Band gap and density in crystals that contain oxygen, calculated values

This entry gives band gap and density for 12 crystals that contain oxygen. The values come from PBEsol calculations in VASP.

| crystal | structure | band gap (eV) | density (g/cm³) |
|---|---|---|---|
| SiO2 | P2_1/c | 5.6 | 2.5 |
| NaTcO4 | I4_1/a | 2.9 | 3.7 |
| AlFe2As3O9 | Cmmm | 0.0 | 5.5 |
| LuYSc2O6 | P4/mmm | 2.4 | 6.0 |
| ZrNbSn2O6 | R3m | 0.0 | 6.1 |
| MnFeSb2O6 | R3 | 0.0 | 6.3 |
| BaSr2Sn4PbO12 | P4/mmm | 1.2 | 7.2 |
| ZrHfNb2O8 | I-42m | 0.0 | 7.6 |
| NaAuO2 | P-3m1 | 0.0 | 7.8 |
| NbWO4 | Pmn2_1 | 0.0 | 8.3 |
| Ag8OF3 | P-3m1 | 0.0 | 9.1 |
| HfTa2O6 | I4/mmm | 0.0 | 11.4 |

The density mostly runs against the band gap. A larger band gap tends to mean a lower density. Compare BaSr2Sn4PbO12 with AlFe2As3O9. BaSr2Sn4PbO12 has the larger band gap (1.2 eV against 0.0 eV), but its density is higher (7.2 g/cm³ against 5.5 g/cm³). HfTa2O6 has the highest density in the table, 11.4 g/cm³. SiO2 has the lowest density, 2.5 g/cm³.